## Point defects in crystals that contain cerium compared by change in volume per atom and maximum atomic spin moment

Calculations with PBEsol in VASP gave the change in volume per atom and maximum atomic spin moment of the 11 point defects in crystals that contain cerium in this table.

```
crystal    crystal structure                      defect  change in volume (%)  max. spin moment of an atom (μB)
CeO2                fluorite   F-doped, cell of 24 atoms                   1.2                               0.1
CeZr3O8                 Amm2  Sc-doped, cell of 24 atoms                  -0.3                               0.2
CeRuPO                P4/nmm                       25% N                   0.2                               0.3
CeAs               rock salt                      25% Zr                  -6.2                               0.4
CeLuMgGe2               Cmmm                      25% Si                  -0.9                               0.4
CeP                rock salt   O-doped, cell of 32 atoms                  -2.3                               0.4
CeCu2Ge2              I4/mmm                      10% Bi                   3.5                               0.6
CeAl2            cubic Laves                      25% Zr                  -3.7                               0.7
LaCeH4                  R-3m                    14.3% Sr                   1.4                               0.7
CeCoSn                P4/nmm                    12.5% Bi                   0.9                               1.0
CeZrNi4                F-43m   V-doped, cell of 24 atoms                  -1.0                               2.2
```

V-doped CeZrNi4 has the largest maximum atomic spin moment in the table, 2.2 μB. F-doped CeO2 has the smallest maximum atomic spin moment, 0.1 μB. Here the change in volume per atom does not follow the maximum atomic spin moment in any clear pattern. For the 3 crystals that contain oxygen, the mean maximum atomic spin moment is 0.2 μB. For the rest it is 0.8 μB.